For 15 films that contain molybdenum, the mean nearest-neighbour distance and surface energy given below were calculated with PET-OMat-S using UPET 0.3.1.

```
crystal         crystal structure    film  mean nearest-neighbour distance (Å)  surface energy (J/m²)
WMo(010)                     Cmmm   9.0 Å                                2.668                  2.982
Ni4Mo(110)                   I4/m   8.1 Å                                2.481                  2.561
PtMo(001)                    Pmma   4.9 Å                                2.695                  2.011
IrMo(100)                    Pmma   8.9 Å                                2.632                  2.333
Ni4WMo(100)                  C2/m  15.2 Å                                2.539                  2.497
VMoAs2(10-10)               P-3m1   5.7 Å                                2.540                  0.910
CrMoO4(100)                  Cmmm   6.5 Å                                1.870                  1.512
MoSi3C4(11-20)               P3m1   7.7 Å                                1.853                  2.183
MoSi2(001)                 I4/mmm  11.7 Å                                2.558                  2.117
NiMoSi(110)          half-Heusler   9.8 Å                                2.373                  1.619
TiAl4Mo(100)                 P2/m   6.1 Å                                2.684                  1.536
WMoN2(11-20)                 P3m1   8.7 Å                                1.991                  1.243
TaWMo(110)                   Fmm2   3.9 Å                                2.522                  2.953
NiMo(101)                  P4/nmm  10.9 Å                                2.496                  2.567
WMo6(110)                    C2/m   4.3 Å                                2.467                  2.856
```

In this table, the surface energy and the mean nearest-neighbour distance show no clear relation. Of all entries, PtMo(001) has the largest mean nearest-neighbour distance (2.695 Å) and MoSi3C4(11-20) has the smallest (1.853 Å).